## Survey of crystals of space group P-43m that contain arsenic: density, band gap and lattice parameter a

Calculations with r2SCAN+D3(BJ) in VASP give the density, band gap and lattice parameter a of the 9 crystals of space group P-43m that contain arsenic listed below. The mean atomic mass is not a calculated result. It follows directly from the formula.

```
crystal,density (g/cm³),band gap (eV),mean atomic mass (u),a (Å)
Al4As3P,3.4,1.7,45.46,5.5999
Al4SbAs3,3.9,1.1,56.81,5.7786
Al3InAs4,4.3,1.9,61.93,5.7527
Al4Sb3As,4.2,1.2,68.52,6.0276
Cu4SnAs4,6.2,0.0,74.73,5.6556
Ga4SbAs3,5.4,0.5,78.18,5.7606
In4AsP3,5.0,0.9,78.39,5.9274
In4As3P,5.4,0.4,89.38,6.0279
In4SbAs3,5.6,0.0,100.73,6.1929
```

The largest lattice parameter a belongs to In4SbAs3 (6.1929 Å), the smallest lattice parameter a to Al4As3P (5.5999 Å). In general, the mean atomic mass is higher where the lattice parameter a is larger, though not in every case. Compare Al4SbAs3 with Cu4SnAs4: a larger lattice parameter a for Al4SbAs3 (5.7786 Å against 5.6556 Å) comes with a lower mean atomic mass (56.81 u against 74.73 u). The trend also fails for Al4Sb3As relative to Ga4SbAs3. Although its lattice parameter a is larger (6.0276 Å versus 5.7606 Å), Al4Sb3As has a mean atomic mass of 68.52 u, which is lower than the 78.18 u of Ga4SbAs3. For the lattice parameter a, the mean is 5.9752 Å over the 4 crystals that contain indium and 5.7645 Å over all others.